**Volume per atom, density and formation energy across a set of crystals of space group F-43m**

We calculated the volume per atom, density and formation energy of 7 crystals of space group F-43m with PET-OMat-S, running the calculations in UPET. The table gathers the results. The mean atomic mass in the table is not a result of the calculations. It follows directly from the chemical formula.

```
crystal   volume per atom (Å³)  density (g/cm³)  formation energy (eV/atom)  mean atomic mass (u)
LiMgHgPd                17.399            8.071                     −0.4544                 84.56
LiAlCuAu                14.139            8.645                     −0.3331                 73.61
ZrHfFe4                 14.234            9.587                     −0.3035                 82.18
ZrHfW4                  18.580           14.971                     −0.1420                167.51
ZrHfNb4                 20.182            8.795                      0.0459                106.89
InNi4Bi                 14.920           10.361                      0.0966                 93.10
InNiCuSn                17.939            8.233                      0.3182                 88.94
```

- Scanning the volume per atom column, you will find the largest value for ZrHfNb4, at 20.182 Å³, and the smallest for LiAlCuAu, at 14.139 Å³.
- Sort the rows by volume per atom and the mean atomic mass mostly climbs along with it, so a larger volume per atom usually means a higher mean atomic mass.
- The trend breaks for LiMgHgPd and InNi4Bi: LiMgHgPd has a larger volume per atom (17.399 Å³, against 14.920 Å³ for InNi4Bi), but the mean atomic mass of LiMgHgPd is lower, at 84.56 u against 93.10 u.

Keep in mind that such calculations cannot show whether every one of these crystals can be made, and some are known only on paper.